### Table of crystals of space group P-1 that contain oxygen with maximum atomic spin moment and formation energy

Below are 9 crystals of space group P-1 that contain oxygen. Their maximum atomic spin moment and formation energy were calculated with PBE+U. The program was VASP. The mean atomic mass comes from the formula alone. No calculation was needed for it.

```
crystal	max. spin moment of an atom (μB)	mean atomic mass (u)	formation energy (eV/atom)
TlFeO2F2	4.3	55.0	-1.787
VFeBiO5	3.7	49.5	-2.011
Rb2LaV2O7	1.0	43.6	-2.690
FeCu2Mo2O8	3.7	38.7	-1.602
Mn3FeCu3O8	4.5	36.0	-1.461
Ca5Co3Ge4O16	2.7	33.0	-2.515
Na3V3CuO8	1.9	27.6	-2.119
CaV3NiO10	1.8	27.4	-2.206
K2Ni3Si5O14	1.8	25.8	-2.588
```

- The formation energy and the maximum atomic spin moment tend to rise together. There may be exceptions.
- Not every pair follows the trend. For FeCu2Mo2O8, the formation energy is -1.602 eV/atom and the maximum atomic spin moment is 3.7 μB. For TlFeO2F2, they are -1.787 eV/atom and 4.3 μB. So FeCu2Mo2O8 has the higher formation energy but the smaller maximum atomic spin moment.
- Group the crystals by whether they contain iron. There are 4 that do, with a mean maximum atomic spin moment of 4.0 μB. The others have a mean maximum atomic spin moment of 1.8 μB.